## Computed mean nearest-neighbour distance, band gap and surface energy of films with (110) faces

The table below holds calculated values of mean nearest-neighbour distance, band gap and surface energy for 14 films with (110) faces. All of them come from r2SCAN runs in VASP.

<table>
<tr><th>crystal</th><th>crystal structure</th><th>film</th><th>mean nearest-neighbour distance (Å)</th><th>band gap (eV)</th><th>surface energy (J/m²)</th></tr>
<tr><td>SrB6(110)</td><td>Pm-3m</td><td>11.8 Å</td><td>1.8755</td><td>0.00</td><td>3.0</td></tr>
<tr><td>YAuSn(110)</td><td>half-Heusler</td><td>7.0 Å</td><td>2.8600</td><td>0.00</td><td>1.3</td></tr>
<tr><td>SnSe(110)</td><td>rock salt</td><td>18.9 Å</td><td>2.8718</td><td>0.00</td><td>0.3</td></tr>
<tr><td>HfTiNbC3(110)</td><td>I4mm</td><td>4.5 Å</td><td>2.1473</td><td>0.00</td><td>1.9</td></tr>
<tr><td>NbFeSb(110)</td><td>half-Heusler</td><td>10.4 Å</td><td>2.4706</td><td>0.00</td><td>2.1</td></tr>
<tr><td>ZrAg(110)</td><td>P4/nmm</td><td>4.9 Å</td><td>2.8429</td><td>0.00</td><td>1.5</td></tr>
<tr><td>Ta3Ru(110)</td><td>P4/mmm</td><td>9.0 Å</td><td>2.6945</td><td>0.00</td><td>2.9</td></tr>
<tr><td>AlRu(110)</td><td>CsCl type</td><td>8.4 Å</td><td>2.5723</td><td>0.00</td><td>2.4</td></tr>
<tr><td>GaN(110)</td><td>rock salt</td><td>13.4 Å</td><td>2.0480</td><td>0.30</td><td>2.1</td></tr>
<tr><td>GaCuTe2(110)</td><td>I-42d</td><td>4.2 Å</td><td>2.5330</td><td>1.48</td><td>0.3</td></tr>
<tr><td>Cs2PtBr6(110)</td><td>Fm-3m</td><td>15.0 Å</td><td>2.7708</td><td>1.56</td><td>0.1</td></tr>
<tr><td>CuBr(110)</td><td>zinc blende</td><td>8.1 Å</td><td>2.3800</td><td>1.72</td><td>0.1</td></tr>
<tr><td>CdZnS2(110)</td><td>I-42d</td><td>4.0 Å</td><td>2.3061</td><td>2.83</td><td>0.4</td></tr>
<tr><td>CsTlICl(110)</td><td>P4mm</td><td>13.7 Å</td><td>3.1642</td><td>3.45</td><td>0.1</td></tr>
</table>

A larger band gap tends to go with a lower surface energy. GaN(110) and SnSe(110) go against this tendency: GaN(110) has the larger band gap (0.30 eV against 0.00 eV), yet its surface energy is higher (2.1 J/m² against 0.3 J/m²).